Calculations with PBEsol in VASP provided the Poisson's ratio and formation energy of 15 crystals of space group R-3c, which are listed in the table below.

| crystal | Poisson's ratio | formation energy (eV/atom) |
|---|---|---|
| InF3 | 0.10 | -2.5043 |
| LiBiO3 | 0.27 | -1.2808 |
| CdSiO3 | 0.28 | -2.0026 |
| CdGeO3 | 0.30 | -1.4644 |
| Sc2O3 | 0.30 | -3.6269 |
| InBO3 | 0.31 | -2.1338 |
| LuBSe3 | 0.32 | -0.8019 |
| CaCO3 | 0.32 | -2.3601 |
| AlInO3 | 0.33 | -2.3281 |
| LuInO3 | 0.33 | -2.4724 |
| ZnSe3C | 0.34 | 0.2726 |
| LaAlO3 | 0.35 | -3.4545 |
| ZnSiO3 | 0.35 | -1.9879 |
| CdSe3C | 0.36 | 0.2688 |
| NbCuO3 | 0.41 | -1.9885 |

Among these crystals, NbCuO3 has the highest Poisson's ratio, at 0.41, and InF3 the lowest, at 0.10. Here the formation energy varies without clear regard to the Poisson's ratio. Averaged over the 4 crystals that contain indium, the Poisson's ratio is 0.27. For the remaining crystals the mean is 0.33.